Table of surface energy and mean nearest-neighbour distance for films with (001) faces

For 10 films with (001) faces I computed surface energy and mean nearest-neighbour distance at the CHGNet 0.3.0 level in the chgnet package. The table gives the values.

```
crystal       crystal structure    film  surface energy (J/m²)  mean nearest-neighbour distance (Å)
Rh(001)                     fcc   5.7 Å                    1.8                                 2.67
TiSi(001)                  Pnma   7.5 Å                    1.5                                 2.45
MoO2(001)              P4_2/mnm   4.8 Å                    1.2                                 1.93
Fe2MoB4(001)               Immm   6.2 Å                    1.1                                 1.94
FeSi(001)                 P2_13   6.6 Å                    0.9                                 2.28
ZrO2(001)                P2_1/c   8.0 Å                    0.9                                 2.02
Ti2Pd3(001)                Cmcm   9.1 Å                    0.9                                 2.63
Ca2VN3(001)                C2/c  17.2 Å                    0.6                                 2.00
Ga(001)                    Cmce   9.3 Å                    0.3                                 2.59
GaMo4S8(001)              F-43m   4.9 Å                    0.2                                 2.32
```

No clear connection between the surface energy and the mean nearest-neighbour distance shows up in these results. The largest mean nearest-neighbour distance in the table belongs to Rh(001) (2.67 Å), the smallest to MoO2(001) (1.93 Å).